### Computed lattice parameter a and band gap of selected crystals of space group F-43m that contain oxygen

This table collects calculated lattice parameter a and band gap for 14 crystals of space group F-43m that contain oxygen. The calculations were carried out in GPAW with PBE. It is worth bearing in mind that PBE usually gives band gaps smaller than those measured.

| crystal | a (Å) | band gap (eV) |
|---|---|---|
| In5CuO8 | 9.176 | 0.0 |
| HfTiO4 | 8.733 | 4.0 |
| HfMnFe4O8 | 8.680 | 0.0 |
| TaGePbBiO6 | 8.545 | 0.0 |
| MgZn4O8 | 8.513 | 0.0 |
| MgCdCo4O8 | 8.319 | 0.6 |
| BaCaZrSnO6 | 8.290 | 3.9 |
| SnSiO4 | 8.188 | 2.8 |
| CsClO4 | 8.101 | 5.3 |
| SrTiSnPbO6 | 8.065 | 2.9 |
| TaPbSbO6 | 7.955 | 2.7 |
| RbClO4 | 7.823 | 5.2 |
| KClO4 | 7.649 | 5.1 |
| SiCO4 | 6.896 | 5.7 |

There is a general tendency for the band gap to be smaller where the lattice parameter a is larger. HfTiO4 goes against this. Its lattice parameter a is larger than that of MgCdCo4O8 (8.733 Å against 8.319 Å), yet its band gap is larger (4.0 eV against 0.6 eV). The 3 crystals that contain chlorine have a mean band gap of 5.2 eV, whereas the others have a mean of 2.1 eV. Going down the group in the series KClO4 5.1 eV, RbClO4 5.2 eV, CsClO4 5.3 eV, the band gap goes up at every step.